The table below lists the density of states near the Fermi level and volume per atom of 10 crystals with the fluorite structure, as calculated with PW91 in VASP. Note the difference in kind: the mean atomic mass comes from the formula, not from the calculations.

| crystal | DOS within 0.2 eV of the Fermi level (states/eV per atom) | mean atomic mass (u) | volume per atom (Å³) |
|---|---|---|---|
| AgSn2 | 0.559 | 115 | 26.31 |
| AuSn2 | 0.575 | 145 | 26.23 |
| PtSn2 | 0.366 | 144 | 23.54 |
| SnS2 | 1.034 | 61 | 22.85 |
| IrSn2 | 0.468 | 143 | 22.31 |
| TiSi2 | 1.130 | 35 | 17.57 |
| RuSi2 | 0.780 | 52 | 15.32 |
| CrSi2 | 0.869 | 36 | 15.18 |
| NiSi2 | 0.304 | 38 | 13.51 |
| CoSi2 | 0.351 | 38 | 12.87 |

As a rule, though not always, the crystals whose mean atomic mass is higher are also those whose volume per atom is larger. The tendency has exceptions. One is NiSi2, which has a higher mean atomic mass than TiSi2 (38 u against 35 u) but a volume per atom of 13.51 Å³, smaller than the 17.57 Å³ of TiSi2.